**Work function and density of states near the Fermi level for a set of films with (110) faces**

This section collects work function and density of states near the Fermi level for 6 films with (110) faces. The values are results of BLYP calculations carried out with Quantum ESPRESSO 7.5. The crystal structures used here had been relaxed beforehand with PBEsol.

```
crystal          crystal structure                    film  work function (eV)  DOS within 0.2 eV of the Fermi level (states/eV per atom)
Pd3Sn10Pb2(110)                  –  8 Å, Pb at the surface               3.625                                                        0.4
Al2CoNi(110)                     –  8 Å, Al at the surface               4.422                                                        0.6
HfTiN2(110)                 P4/mmm                   8.8 Å               2.088                                                        0.5
ZrHfN2(110)                 P4/mmm                   9.0 Å               2.251                                                        0.4
AlInCoNi(110)                    –  8 Å, In at the surface               3.847                                                        0.6
Al4CoPtRu2(110)             P4/mmm                  10.5 Å               4.467                                                        0.6
```

Of all entries, HfTiN2(110) shows the smallest work function, 2.088 eV, and Al4CoPtRu2(110) the largest, 4.467 eV. There is a general tendency for the density of states near the Fermi level to be higher in crystals whose work function is larger. Against this trend, Pd3Sn10Pb2(110) has a larger work function than HfTiN2(110) (3.625 eV versus 2.088 eV), and still the density of states near the Fermi level of Pd3Sn10Pb2(110) is lower: 0.4 states/eV per atom against 0.5 states/eV per atom. The mean work function is 2.655 eV for the crystals outside the group of 3 that contain aluminium, and 4.245 eV within that group.